## Results for crystals that contain lead: elastic constant C11 and shear modulus

This table covers 16 crystals that contain lead. Their elastic constant C11 and shear modulus come from r2SCAN+rVV10 calculations run in the unnamed code.

| crystal | structure | C11 (GPa) | shear modulus (GPa) |
|---|---|---|---|
| CdPbS2 | P4/mmm | 111 | 33.1 |
| CdPbI4 | R-3m | 33 | 7.6 |
| TaNbAl2Pb4O12 | I4/mmm | 358 | 114.9 |
| HfAl2PbO6 | P4/mmm | 380 | 137.8 |
| RbPb2AsBr2 | P-6m2 | 42 | 13.8 |
| SiPbS4 | P-4m2 | 128 | 16.2 |
| BaPbO2 | R-3m | 51 | 15.1 |
| ZrTiPb2O6 | P4mm | 263 | 52.4 |
| PbS | rock salt | 149 | 33.1 |
| Ba2TiPbO6 | Fm-3m | 280 | 92.6 |
| PbCl2 | P3m1 | 40 | 7.5 |
| PbAs2Te2Se2 | R-3m | 95 | 23.9 |
| WPbO4 | I4_1/a | 122 | 27.8 |
| Ba2TiPbO6 | P4mm | 276 | 81.5 |
| TaAlPb2O6 | Fm-3m | 309 | 104.2 |
| HfTiPb2O6 | P4mm | 278 | 57.2 |

- Where the elastic constant C11 is higher, the shear modulus is usually higher too.
- SiPbS4 and CdPbS2 run against this tendency: SiPbS4 has the higher elastic constant C11 (128 GPa against 111 GPa), yet its shear modulus is lower, 16.2 GPa against 33.1 GPa.
- At 380 GPa, the elastic constant C11 of HfAl2PbO6 is the highest in the set, and at 33 GPa, that of CdPbI4 is the lowest.